# Maximum atomic spin moment and maximum gap near the Fermi level for a set of point defects in crystals that contain germanium

Listed below are 21 point defects in crystals that contain germanium with their maximum atomic spin moment and maximum gap near the Fermi level. The values were calculated in the unnamed code at the r2SCAN+rVV10 level. Before these calculations, all structures had been relaxed with r2SCAN.

| crystal | crystal structure | defect | max. spin moment of an atom (μB) | max. gap near the Fermi level (eV) |
|---|---|---|---|---|
| Al2SiGeO7 | Cm | Fe-doped, cell of 44 atoms | 2.83 | 0.9 |
| GeNi2O4 | spinel | Bi-doped, cell of 28 atoms | 1.66 | 1.8 |
| SiGe3O8 | C2 | Ge vacancy (site 2 of 2), cell of 23 atoms | 0.85 | 2.0 |
| Si2GeO6 | C2 | Ge vacancy, cell of 35 atoms | 0.69 | 3.3 |
| Cu2GeO4 | I4_1/amd | Ag-doped, cell of 28 atoms | 0.69 | 0.9 |
| SiGe2Sn3N8 | Pm | Sn vacancy (site 1 of 3), cell of 27 atoms | 0.67 | 0.6 |
| Ge2SnN4 | P2_1/m | Ge vacancy (site 1 of 2), cell of 27 atoms | 0.66 | 0.4 |
| Si2GeN4 | P1 | Si vacancy (site 8 of 8), cell of 27 atoms | 0.65 | 2.2 |
| Mg2HfGeO6 | R3 | Ge vacancy, cell of 39 atoms | 0.63 | 3.6 |
| CaGe2O5 | Pbam | B-doped, cell of 32 atoms | 0.45 | 1.5 |
| CaTiGeO5 | C2/c | Cl-doped, cell of 32 atoms | 0.41 | 3.0 |
| SiGeSnN4 | P2_1/m | 25% B | 0.33 | 1.8 |
| Ge2SnO6 | C2/c | Ga-doped, cell of 36 atoms | 0.24 | 3.1 |
| Ga4GeO8 | C2/m | Cd-doped, cell of 26 atoms | 0.23 | 2.1 |
| GeS2 | Fdd2 | Br-doped, cell of 36 atoms | 0.22 | 1.0 |
| ZnCu2GeS4 | I-42m | 3.12% Cl | 0.20 | 0.3 |
| Ti2Pt2SiGe | P-4m2 | Cu-doped, cell of 24 atoms | 0.14 | 1.0 |
| BaLi2GeS4 | I-42m | Ba vacancy, cell of 31 atoms | 0.12 | 2.7 |
| GeBi2O5 | Cmc2_1 | Bi vacancy, cell of 31 atoms | 0.12 | 2.3 |
| BaGeB2O6 | R-3 | Al-doped, cell of 70 atoms | 0.08 | 4.6 |
| Ge3N4 | P31c | N vacancy (site 2 of 4), cell of 27 atoms | 0.05 | 1.5 |

The maximum gap near the Fermi level and the maximum atomic spin moment appeared unrelated across the table. Splitting the table into the 12 crystals that contain oxygen and the rest gave mean maximum gaps near the Fermi level of 2.4 eV and 1.3 eV.